Effective electron mass, volume per atom, maximum zone-centre phonon frequency without LO shift and band gap of crystals of two elements

Using GPAW 26.7.0 with revPBE, the effective electron mass, volume per atom, maximum zone-centre phonon frequency without LO shift and band gap were calculated for 6 crystals of two elements, and the results are collected in the table below.

| crystal | electron mass (mₑ) | volume per atom (Å³) | max. phonon at Γ, no LO shift (cm⁻¹) | band gap (eV) |
|---|---|---|---|---|
| MgF2 (fluorite) | 0.50 | 10.7 | 371.81 | 6.215 |
| CdF2 (fluorite) | 0.39 | 14.1 | 272.94 | 2.935 |
| CaF2 (fluorite) | 0.56 | 14.5 | 293.33 | 7.182 |
| SrF2 (fluorite) | 0.52 | 17.5 | 259.50 | 6.842 |
| BaF2 (fluorite) | 0.50 | 21.3 | 223.73 | 6.749 |
| GaP (zinc blende) | 0.09 | 21.7 | 346.61 | 1.411 |

The band gap and the effective electron mass seem to follow each other: in most cases, a crystal with a larger band gap also has a larger effective electron mass. The effective electron mass ranges from 0.09 mₑ for GaP up to 0.56 mₑ for CaF2. The series MgF2 0.50 mₑ, CaF2 0.56 mₑ, SrF2 0.52 mₑ, BaF2 0.50 mₑ changes only one element, which moves down a group of the periodic table. The effective electron mass does not change in a single direction along it. The band gaps from revPBE are usually below the measured band gaps. Volumes calculated with revPBE tend to be slightly larger than measured, which makes the densities slightly too low.